Calculations with PBE in GPAW gave the band gap and ionisation energy of 7 sheets that contain tin, which are collected in the table below. Relaxation of the crystal structures had been carried out beforehand with rev-vdW-DF2.

```
crystal                              form  band gap (eV)  ionisation energy (eV)
ZrSn2Se6                         2 layers          0.190                    5.73
SnSb2Te4    parallel, Te over a deeper Te          0.346                    4.66
GeSnSb4Te8                       2 layers          0.402                    4.38
SnBiSbTe4                        2 layers          0.428                    4.77
SnSe                             3 layers          0.754                    4.27
PtSnP2Se6                    single layer          0.991                    5.15
MnSnCl6                      single layer          1.160                    6.09
```

The band gap and the ionisation energy did not appear to be related in any clear way for these crystals. A mean band gap of 0.392 eV was found for the 3 crystals that contain tellurium, against 0.774 eV for the rest. The largest band gap in the table was that of MnSnCl6 (1.160 eV), and the smallest was that of ZrSn2Se6 (0.190 eV).